### Films that contain scandium: mean nearest-neighbour distance and surface energy

For this table I ran UPET 0.3.1 with PET-OMat-S on 17 films that contain scandium and took their mean nearest-neighbour distance and surface energy from the output.

| crystal | crystal structure | film | mean nearest-neighbour distance (Å) | surface energy (J/m²) |
|---|---|---|---|---|
| Sc4AlN5(100) | C2/m | 13.5 Å | 2.1025 | 3.0 |
| YSc2N3(10-10) | P-3m1 | 5.7 Å | 2.0410 | 2.7 |
| ScOs2(10-10) | P6_3/mmc | 8.9 Å | 2.6357 | 2.3 |
| Y2Sc3AlN6(010) | C2/m | 9.7 Å | 2.0947 | 2.0 |
| Sc2GaN3(100) | Cmc2_1 | 10.7 Å | 2.0144 | 1.4 |
| NaScO2(11-20) | R-3m | 6.3 Å | 2.0938 | 1.3 |
| Sc2ZnAl(110) | Heusler | 9.4 Å | 2.8742 | 1.2 |
| Sc2V(11-20) | P-6m2 | 9.4 Å | 2.7824 | 1.2 |
| ScVSi4(110) | F222 | 4.1 Å | 2.5288 | 1.1 |
| ScCoTe(110) | half-Heusler | 10.7 Å | 2.5330 | 1.1 |
| ScAg(110) | CsCl type | 7.3 Å | 2.9070 | 1.0 |
| Sc4InN5(110) | I4/mmm | 9.1 Å | 2.2047 | 1.0 |
| YScN2(110) | P4/mmm | 7.0 Å | 2.2713 | 1.0 |
| ScInO3(001) | C2/m | 19.9 Å | 2.0905 | 0.7 |
| Y4ScAs5(001) | I4/m | 8.5 Å | 2.8138 | 0.6 |
| ScBN2(001) | C2/m | 9.8 Å | 1.6625 | 0.5 |
| ScCuSe2(110) | I-42d | 6.0 Å | 2.4086 | 0.3 |

In this table, surface energy does not follow mean nearest-neighbour distance in any consistent direction.